### The mean nearest-neighbour distance and formation energy of crystals of space group Amm2 that contain nitrogen

For 18 crystals of space group Amm2 that contain nitrogen I calculated the mean nearest-neighbour distance and formation energy with PET-MAD-S 1.6, using UPET 0.3.1, and the following table sets out the results.

| crystal | mean nearest-neighbour distance (Å) | formation energy (eV/atom) |
|---|---|---|
| TiPN3 | 1.70 | −1.017 |
| InB3P2N2 | 1.71 | 0.047 |
| AlB3P2N2 | 1.77 | −0.241 |
| GaB3P2N2 | 1.78 | −0.111 |
| Ta2VCN2 | 2.01 | −0.980 |
| Sc2Al3InN6 | 2.04 | −1.316 |
| SrCa3Zn2N4 | 2.06 | −0.837 |
| Ta3CN2 | 2.09 | −1.002 |
| HfTi3N2 | 2.10 | −1.437 |
| GaIn5N6 | 2.11 | −0.056 |
| Nb3V2CN4 | 2.16 | −1.139 |
| Zr3TiN2 | 2.18 | −1.406 |
| Hf3Nb5C2N6 | 2.21 | −1.353 |
| Ta2Nb3N5 | 2.22 | −1.367 |
| TaNb4N5 | 2.23 | −1.369 |
| Hf3Nb5C7N | 2.24 | −0.974 |
| Nb2CN | 2.24 | −0.916 |
| GaIn3Sb3N | 2.41 | −0.030 |

I find the largest mean nearest-neighbour distance for GaIn3Sb3N, at 2.41 Å, and the smallest for TiPN3, at 1.70 Å. I can make out no clear relation between formation energy and mean nearest-neighbour distance in this table. The formation energy hardly separates TiPN3 from Ta3CN2, at −1.017 eV/atom and −1.002 eV/atom, while the mean nearest-neighbour distance does, at 1.70 Å and 2.09 Å. I find no consistent direction in the mean nearest-neighbour distance along AlB3P2N2 1.77 Å, GaB3P2N2 1.78 Å, InB3P2N2 1.71 Å, although one element simply moves down its group. Whether all of these crystals can actually be made is not something these calculations reveal, and some are known only on paper.